Results for point defects in crystals that contain gallium: distance to the site's neighbours, change in volume per atom and maximum gap near the Fermi level

The following table holds the distance to the site's neighbours, change in volume per atom and maximum gap near the Fermi level of 13 point defects in crystals that contain gallium. All values come from calculations with PBE in VASP 6.6.1.

```
crystal    crystal structure                      defect  mean distance to neighbours (Å)  change in volume (%)  max. gap near the Fermi level (eV)
GaAlN2                Pmc2_1  Fe-doped, cell of 32 atoms                            1.981                   0.1                                 1.1
AlGa3As3P               Amm2                    16.7% Cd                            2.571                   2.5                                 0.2
AlGa5As5P                 Pm  Zn-doped, cell of 24 atoms                            2.453                  −0.3                                 0.5
Ga2O3                   C2/m                    12.5% Ge                            1.835                   2.6                                 1.5
ScAl2GaS6                 R3  Pb-doped, cell of 30 atoms                            2.974                   7.8                                 0.9
Ga4AsP3                   Cm                    16.7% Si                            2.405                   1.1                                 0.6
Ga3InO6                   Cm                    16.7% Pb                            2.188                   7.0                                 1.4
Al5GaN6                 P3m1                     5.56% C                            1.971                   1.1                                 3.0
Al5GaAs6                Pmm2   C-doped, cell of 24 atoms                            2.023                  −5.3                                 1.1
Al5GaSb6                  Cm                    6.67% Si                            2.682                   0.2                                 0.5
GaAlP2                 P-4m2  Zn-doped, cell of 32 atoms                            2.374                  −0.2                                 1.6
Ga4SbP3                P-43m  Se-doped, cell of 32 atoms                            2.613                   1.9                                 0.2
Al2Ga3Sb5                 Cm                    16.7% Mg                            2.787                   1.2                                 0.4
```

The maximum gap near the Fermi level and the distance to the site's neighbours tend to run in opposite directions: where the maximum gap near the Fermi level is larger, the distance to the site's neighbours is usually smaller. A case that does not fit is the comparison of Pb-doped ScAl2GaS6 (maximum gap near the Fermi level 0.9 eV, distance to the site's neighbours 2.974 Å) with AlGa3As3P with 16.7% Cd (maximum gap near the Fermi level 0.2 eV, distance to the site's neighbours 2.571 Å), where the larger maximum gap near the Fermi level is accompanied by a larger distance to the site's neighbours. Zn-doped GaAlP2 and Fe-doped GaAlN2 also depart from the tendency. Zn-doped GaAlP2 has the larger maximum gap near the Fermi level of the two, at 1.6 eV against 1.1 eV, yet its distance to the site's neighbours of 2.374 Å is larger than the 1.981 Å of Fe-doped GaAlN2.